**Table: elastic constant C13 and elastic constant C44 of crystals of four elements**

Runs in SevenNet with SevenNet-0 gave the elastic constant C13 and elastic constant C44 of the 13 crystals of four elements listed in the table.

```
crystal     structure  C13 (GPa)  C44 (GPa)
CoCuW8Si2        P422      237.9       73.4
CoNiPt4Ru2       R-3m      205.9       15.7
CoCuPtRu         P4mm      190.5       67.1
CoPdRu2Si8       R-3m      155.4       13.4
CoNiRu2Si8       R-3m      149.9       10.6
Co3NiSiSn        P3m1      132.0       35.6
KLaHf2O6       P4/mmm      102.4       72.2
ZrHfPb2O6      P4/mmm       92.8       59.1
Al2GeSnO6          R3       88.1       48.8
HfNbIn2Si2      P-3m1       83.5        4.8
HfTiIn2Si2      P-3m1       70.8       17.8
CdPbSeS           R3m       43.8       21.4
Al2Ga5As6P        R3m       40.7       26.4
```

Of the crystals in the table, CoCuW8Si2 had the highest elastic constant C13 (237.9 GPa) and Al2Ga5As6P the lowest elastic constant C13 (40.7 GPa). No clear relation between the elastic constant C44 and the elastic constant C13 was seen in this table. CoCuW8Si2 and KLaHf2O6 had nearly the same elastic constant C44 (73.4 GPa and 72.2 GPa) but clearly different values of elastic constant C13 (237.9 GPa and 102.4 GPa). The 6 crystals that contain cobalt had a mean elastic constant C13 of 178.6 GPa. The others had a mean of 74.6 GPa. Some of these crystals exist only on paper. Calculations of this kind gave no indication whether all of them can be made.